Band gaps for a set of crystals that contain sodium

For 14 crystals that contain sodium, the table gives band gaps. The values come from LDA (VWN) calculations that I run in FLEUR MaX-R8.1. Before these calculations, PBE serves to relax the crystal structures. No calculation goes into the mean atomic mass. The formula fixes it.

```
crystal	mean atomic mass (u)	band gap (eV)
NaScSn (half-Heusler)	62	0.000
NaAu2 (cubic Laves)	139	0.000
NaInCuS3 (Imm2)	50	0.000
NaBiS2 (P4/mmm)	74	0.000
BaNaGa3P4 (P-43m)	55	0.000
BaNaGaIn2P4 (P-42m)	65	0.000
NaCoO2 (R-3m)	28	0.683
NaBiS2 (I4_1/amd)	74	0.804
Na2PtO3 (Fddd)	48	1.375
NaTiAgWO6 (R3)	46	1.717
Na2TiWO6 (R3)	37	2.202
NaLiS (half-Heusler)	21	2.861
Na4LiBr5 (I4/mmm)	50	3.719
NaLi7O4 (P-43m)	11	4.397
```

- The crystals that contain lithium (3 of them) have a mean band gap of 3.659 eV, the others one of 0.616 eV.
- Crystals with a higher mean atomic mass mostly have a smaller band gap, though not without exception.
- NaBiS2 (I4_1/amd) and NaInCuS3 go against this: NaBiS2 (I4_1/amd) has the higher mean atomic mass (74 u against 50 u), yet its band gap is larger, 0.804 eV against 0.000 eV.
- Na4LiBr5 and NaCoO2 break the trend too: Na4LiBr5 has the higher mean atomic mass (50 u against 28 u), yet its band gap of 3.719 eV is larger than the 0.683 eV of NaCoO2.